Formation energy, density and band gap of crystals that contain zinc

Each row holds one of 11 crystals that contain zinc, with its formation energy, density and band gap as calculated by RPBE in Quantum ESPRESSO.

```
crystal,formation energy (eV/atom),density (g/cm³),band gap (eV)
MgZnAl4O8 (F-43m),-2.6162,3.9,4.31
ZnAl2O4 (spinel),-2.4380,4.4,3.85
ZnO (wurtzite),-1.3376,5.3,0.95
ZnO (zinc blende),-1.3299,5.2,0.84
ZnO (P4_2/mnm),-1.3229,5.0,0.99
ZnO (rock salt),-1.1630,6.4,0.84
ZnS (P6_3mc),-0.7763,3.9,2.09
ZnPt3 (Cu3Au type),-0.3184,17.5,0.00
Zn2CuAu (Heusler),-0.1462,10.7,0.00
ZnBe5 (P6/mmm),0.1326,3.2,0.00
ZnGeN2 (P3m1),0.1447,5.6,0.00
```

A larger band gap generally goes with a lower formation energy in this table. ZnS breaks the pattern relative to ZnO (zinc blende). Its band gap is larger (2.09 eV against 0.84 eV), while its formation energy is higher (−0.7763 eV/atom against −1.3299 eV/atom). For the 6 crystals that contain oxygen, the band gap averages 1.96 eV, compared with 0.42 eV for the rest.